Debye temperature, maximum zone-centre phonon frequency without LO shift and Young's modulus for a set of crystals that contain niobium

The table lists the Debye temperature, maximum zone-centre phonon frequency without LO shift and Young's modulus of 7 crystals that contain niobium, calculated with PET-OMat-S in UPET 0.3.1.

| crystal | structure | elastic Debye temperature (K) | max. phonon at Γ, no LO shift (cm⁻¹) | Young's modulus (GPa) |
|---|---|---|---|---|
| NbSnPbC | P3m1 | 213 | 626 | 69 |
| Nb4FeS8 | F-43m | 233 | 404 | 44 |
| ScNbGe2 | Amm2 | 300 | 274 | 97 |
| TaNb4C5 | Amm2 | 461 | 525 | 230 |
| Ta5NbC3N3 | Imm2 | 519 | 757 | 405 |
| ZrTi2Nb2N5 | Cm | 650 | 608 | 329 |
| TiNbVN3 | P3m1 | 672 | 568 | 321 |

As a rule, the crystals with the higher Young's modulus are also those whose Debye temperature is higher. Ta5NbC3N3 and TiNbVN3 go against this tendency. The Young's modulus of Ta5NbC3N3 is higher (405 GPa against 321 GPa), while its Debye temperature is lower: 519 K against 672 K. The Young's modulus ranges from 44 GPa for Nb4FeS8 to 405 GPa for Ta5NbC3N3.